The table lists the band gaps of 15 crystals of space group P-4m2, calculated with HSE06 in VASP 6.6.1. All crystal structures had first been relaxed with PBEsol. Unlike the other columns, the mean atomic mass comes from the formula, not from the calculations.

```
crystal,mean atomic mass (u),band gap (eV)
Ga2PN,46.11,0.3
HfTiS4,59.10,1.0
Al2PN,24.74,0.0
HfSiO4,45.10,4.1
TaNbRu2Sb2,119.92,1.1
Li2VSe2,44.55,0.0
Y2O3,45.16,3.1
La2O3,65.16,3.6
ZrHf3O8,62.89,6.1
LiAgPbN2,70.00,0.0
Ga2SbAs,84.03,0.7
Ga2AsN,57.09,0.0
B2SbAs,54.58,1.4
B2PN,16.65,1.3
In2PN,68.66,0.0
```

The band gap gives no clear guide to the mean atomic mass here. Across B2PN 1.3 eV, Al2PN 0.0 eV, Ga2PN 0.3 eV, In2PN 0.0 eV, where one element moves down its group, the band gap shows no steady trend.